### Computed lattice parameter a and density, crystals of space group Fm-3m that contain oxygen

Below are the lattice parameter a and density for 8 crystals of space group Fm-3m that contain oxygen. All values are my own calculations, done with MACE-MPA-0 in MACE 0.3.16.

```
crystal    a (Å)  density (g/cm³)
LiOsSi2O6  7.691             5.10
Ca2CuOsO6  7.888             5.82
Ca2MgWO6   7.899             5.18
Sr2MgWO6   8.030             6.15
Mg2ScTaO6  8.034             4.75
ScCd2SbO6  8.038             6.24
CsLaTa2O6  8.201             8.79
Ba2MgWO6   8.228             6.90
```

- Of all entries, CsLaTa2O6 comes out with the highest density (8.79 g/cm³). The lowest density is that of Mg2ScTaO6, at 4.75 g/cm³.
- On the whole, the density is higher where the lattice parameter a is larger.
- An exception is Mg2ScTaO6: its lattice parameter a is larger than that of Ca2CuOsO6 (8.034 Å against 7.888 Å), yet its density is lower (4.75 g/cm³ against 5.82 g/cm³).
- Replacing one element by the next in its group gives Ca2MgWO6 5.18 g/cm³, Sr2MgWO6 6.15 g/cm³, Ba2MgWO6 6.90 g/cm³, so the density rises at each step.